For 11 crystals that contain scandium, the band gaps given here were calculated with WC, using GPAW. Relaxation of the crystal structures had been carried out beforehand with PBEsol. The mean atomic mass in the table is not a result of the calculations but follows directly from the chemical formula.

| crystal | structure | mean atomic mass (u) | band gap (eV) |
|---|---|---|---|
| ScCu | CsCl type | 54.25 | 0.000 |
| Sc2Fe17C3 | R-3m | 48.88 | 0.000 |
| ScI3O9 | P6_3 | 43.82 | 3.184 |
| ScGa5N6 | Cm | 39.80 | 2.176 |
| YSc2N3 | Immm | 36.81 | 0.000 |
| ScGaO3 | P6_3/mmc | 32.54 | 2.067 |
| ScAlGa2O6 | R-3 | 30.74 | 3.758 |
| ScAsO4 | I4_1/amd | 30.65 | 3.671 |
| Sc3GaO6 | R3 | 30.06 | 4.289 |
| Sc2O3 | R-3c | 27.58 | 4.178 |
| ScAlO3 | P6_3/mmc | 23.99 | 2.784 |

Of the crystals listed, 7 contain oxygen. Their band gap averages 3.419 eV, while the remaining crystals average 0.544 eV. For most pairs of crystals in the table, the one with the higher mean atomic mass has the smaller band gap. The tendency does not hold for ScI3O9 and ScGaO3. With a mean atomic mass of 43.82 u, ScI3O9 exceeds ScGaO3 (32.54 u) in this respect, but its band gap of 3.184 eV is larger than that of ScGaO3, which is 2.067 eV.

With WC, calculated band gaps tend to fall below measured values.